### Crystals that contain boron and their elastic constant C44, elastic constant C13, elastic constant C12 and mean nearest-neighbour distance

This update covers 11 crystals that contain boron, with the elastic constant C44, elastic constant C13, elastic constant C12 and mean nearest-neighbour distance of each calculated with PET-OMAD-S in UPET.

| crystal | structure | C44 (GPa) | C13 (GPa) | C12 (GPa) | mean nearest-neighbour distance (Å) |
|---|---|---|---|---|---|
| LuCo3B2 | P6/mmm | 121 | 164.0 | 110 | 2.1780 |
| Ta6Si2B | P-62m | 121 | 140.1 | 139 | 2.5367 |
| YNi2B2C | I4/mmm | 67 | 132.3 | 127 | 1.8464 |
| Al2GaInBN5 | R3m | 65 | 93.0 | 255 | 1.8228 |
| GaB4P2N3 | R3m | 127 | 89.4 | 143 | 1.6639 |
| YB2C2 | P4/mbm | 92 | 49.2 | 197 | 1.7470 |
| Al3Ga2BP6 | P3m1 | 38 | 45.6 | 61 | 2.2585 |
| SrTiB4C4 | P4/m | 51 | 39.8 | 210 | 1.7360 |
| Al2BSb2As | P3m1 | 30 | 36.8 | 40 | 2.3637 |
| In4BSb4As | R3m | 19 | 32.8 | 33 | 2.6044 |
| Sc6SnB2Sb | P4/mmm | 60 | 26.8 | 27 | 2.4827 |

Where the elastic constant C12 is higher, the mean nearest-neighbour distance is usually smaller. The trend does not hold for Ta6Si2B compared with Al3Ga2BP6. With 139 GPa against 61 GPa, Ta6Si2B has the higher elastic constant C12, but its mean nearest-neighbour distance of 2.5367 Å is larger than that of Al3Ga2BP6, which is 2.2585 Å.